### Calculated gap between filled and empty levels, maximum shift of a host atom, outward shift of the neighbours and defect formation energy of point defects in crystals that contain oxygen

The table below lists the gap between filled and empty levels, maximum shift of a host atom, outward shift of the neighbours and defect formation energy of 9 point defects in crystals that contain oxygen, all calculated with PBEsol in the unnamed code.

| crystal | crystal structure | defect | gap between filled and empty levels (eV) | max. shift of a host atom (Å) | mean outward shift of neighbours (Å) | defect formation energy (eV) |
|---|---|---|---|---|---|---|
| HfTi3O8 | C222 | Ti vacancy (site 1 of 2), cell of 35 atoms | 0.0 | 0.581 | 0.23 | 15.83 |
| CaTiO3 | cubic perovskite | Ca vacancy, cell of 39 atoms | 0.0 | 0.121 | 0.12 | 8.08 |
| AlIn2Cu3O6 | C2/m | Cu vacancy (4-fold site), cell of 35 atoms | 0.0 | 0.107 | 0.05 | 1.14 |
| Ca3GeO | Imma | O vacancy, cell of 29 atoms | 0.2 | 0.088 | 0.05 | 6.89 |
| ZrTi3O8 | Pm | Ti vacancy (site 2 of 3), cell of 23 atoms | 0.5 | 1.524 | -0.15 | 13.85 |
| GeSnO4 | Cmmm | Sn-on-Ge antisite, cell of 24 atoms | 1.3 | 0.129 | 0.11 | 0.10 |
| Ba2In2O5 | Ima2 | O vacancy (site 1 of 3), cell of 35 atoms | 1.4 | 0.379 | -0.34 | 3.35 |
| Mg2ZnCdO4 | Pmm2 | O vacancy (site 2 of 4), cell of 31 atoms | 1.9 | 0.335 | -0.02 | 5.03 |
| SiO2 | P3_121 | O vacancy, cell of 26 atoms | 5.4 | 0.667 | -0.32 | 5.40 |

Here the gap between filled and empty levels and the outward shift of the neighbours tend to move in opposite directions. Not every pair follows this. Although the Sn-on-Ge antisite in GeSnO4 has a larger gap between filled and empty levels than the Cu vacancy in AlIn2Cu3O6 (1.3 eV against 0.0 eV), its outward shift of the neighbours is larger (0.11 Å against 0.05 Å). Splitting the table helps: the 3 crystals that contain titanium average 0.2 eV in gap between filled and empty levels, while the others average 1.7 eV. The defect energies assume that atoms are exchanged with the pure elements, and the defects carry no charge.